Computed maximum zone-centre phonon frequency without LO shift and volume per atom for crystals that contain bismuth

The table lists 10 crystals that contain bismuth with their maximum zone-centre phonon frequency without LO shift and volume per atom. All values were calculated with r2SCAN in the unnamed plane-wave code.

| crystal | structure | max. phonon at Γ, no LO shift (cm⁻¹) | volume per atom (Å³) |
|---|---|---|---|
| CrBiO3 | R3c | 696.7 | 11.904 |
| ScBiO3 | R-3c | 679.3 | 13.104 |
| BiO2 | C2/c | 656.4 | 14.287 |
| Bi2SO2 | Pnnm | 546.6 | 18.060 |
| Bi2SeO2 | I4/mmm | 433.6 | 18.622 |
| Y2BiO2 | I4/mmm | 537.3 | 20.190 |
| La2BiClF2 | P4mm | 276.8 | 22.761 |
| LiMgBi | P4/nmm | 332.5 | 23.097 |
| Al2In2BiAs3 | Amm2 | 339.4 | 27.713 |
| AlGaBi2 | I-42d | 287.8 | 32.192 |

- At the top of the range in volume per atom is AlGaBi2, with 32.192 Å³. At the bottom is CrBiO3, with 11.904 Å³.
- As a tendency, the volume per atom is smaller in crystals whose maximum zone-centre phonon frequency without LO shift is higher.
- Al2In2BiAs3 and La2BiClF2 break the tendency. With 339.4 cm⁻¹, Al2In2BiAs3 has a higher maximum zone-centre phonon frequency without LO shift than La2BiClF2, which has 276.8 cm⁻¹. Yet the volume per atom of Al2In2BiAs3, 27.713 Å³, is larger than that of La2BiClF2, 22.761 Å³.